## Table of band gaps for crystals of three elements

The band gaps given here for 7 crystals of three elements came from RPBE calculations run in ABINIT. The structures used here had first been relaxed with PBE. The mean atomic mass in the table was not a result of the calculations but followed from the formula.

| crystal | band gap (eV) | mean atomic mass (u) |
|---|---|---|
| VGaC2 (P6_3mc) | 0.468 | 36 |
| Ga5InN6 (Cm) | 1.250 | 46 |
| Al2AsP (P-4m2) | 1.338 | 40 |
| Hf3Si3N8 (P-6) | 2.291 | 52 |
| SnSiO4 (P2_1) | 2.668 | 35 |
| LiTaO3 (R-3c) | 3.338 | 47 |
| YAlO3 (P6_3/mmc) | 3.722 | 33 |

Across these crystals, the band gap and the mean atomic mass varied without any clear relation to each other. The band gap was largest for YAlO3 and smallest for VGaC2, with values of 3.722 eV and 0.468 eV.